Table of calculated density of states near the Fermi level, surface energy and work function: films that contain nickel

This table gives calculated values, not measured ones: the density of states near the Fermi level, surface energy and work function of 9 films that contain nickel, obtained with r2SCAN in VASP 6.6.1.

| crystal | crystal structure | film | DOS within 0.2 eV of the Fermi level (states/eV per atom) | surface energy (J/m²) | work function (eV) |
|---|---|---|---|---|---|
| ZrNi(010) | Cmcm | 19.7 Å | 0.7 | 1.664 | 3.664 |
| YAl3Ni(010) | Pnma | 8.0 Å | 0.5 | 1.598 | 4.089 |
| CoNiSi2(010) | Pmc2_1 | 5.8 Å | 0.7 | 3.255 | 4.301 |
| Ni3Sn3Bi(010) | Cm | 6.1 Å | 0.6 | 1.007 | 4.446 |
| Ni3Ag2Sn2(010) | Cm | 10.0 Å | 0.6 | 1.131 | 4.497 |
| Ti2NiIrSi2(100) | Pmn2_1 | 3.7 Å | 0.9 | 2.469 | 4.559 |
| Ni3Sn4(110) | C2/m | 7.6 Å | 0.6 | 1.161 | 4.611 |
| NiRu(110) | P4/mmm | 10.9 Å | 1.4 | 2.800 | 4.882 |
| NiS(11-20) | R3m | 18.8 Å | 0.4 | 0.667 | 5.420 |

Where the surface energy is higher, the density of states near the Fermi level is mostly higher too. The tendency does not hold between YAl3Ni(010) and Ni3Sn3Bi(010): the surface energy is 1.598 J/m² for YAl3Ni(010) and 1.007 J/m² for Ni3Sn3Bi(010), but the density of states near the Fermi level is 0.5 states/eV per atom for YAl3Ni(010) and 0.6 states/eV per atom for Ni3Sn3Bi(010), so YAl3Ni(010) has the lower density of states near the Fermi level.